Each row gives one of 9 crystals of space group I-4m2, with the density and formation energy calculated with PBE in VASP.

```json
[
  {"crystal": "CdHg4Se5", "density (g/cm³)": 7.1, "formation energy (eV/atom)": -0.2850},
  {"crystal": "ZnHg4Te5", "density (g/cm³)": 7.1, "formation energy (eV/atom)": -0.2121},
  {"crystal": "GeBi2Te2Se2", "density (g/cm³)": 6.7, "formation energy (eV/atom)": -0.1166},
  {"crystal": "ScCu2IN2", "density (g/cm³)": 6.2, "formation energy (eV/atom)": -0.2708},
  {"crystal": "BaGaCuP2", "density (g/cm³)": 5.3, "formation energy (eV/atom)": -0.5809},
  {"crystal": "In5As2P3", "density (g/cm³)": 4.9, "formation energy (eV/atom)": -0.2297},
  {"crystal": "ZnNiPCl", "density (g/cm³)": 4.6, "formation energy (eV/atom)": -0.1834},
  {"crystal": "MgCuNCl", "density (g/cm³)": 4.1, "formation energy (eV/atom)": -0.1817},
  {"crystal": "Zn4SnS5", "density (g/cm³)": 4.0, "formation energy (eV/atom)": -0.6350}
]
```

At −0.1166 eV/atom, the formation energy of GeBi2Te2Se2 is the highest in the table. That of Zn4SnS5, at −0.6350 eV/atom, is the lowest. Sorting the table by density leaves the formation energy without a clear pattern.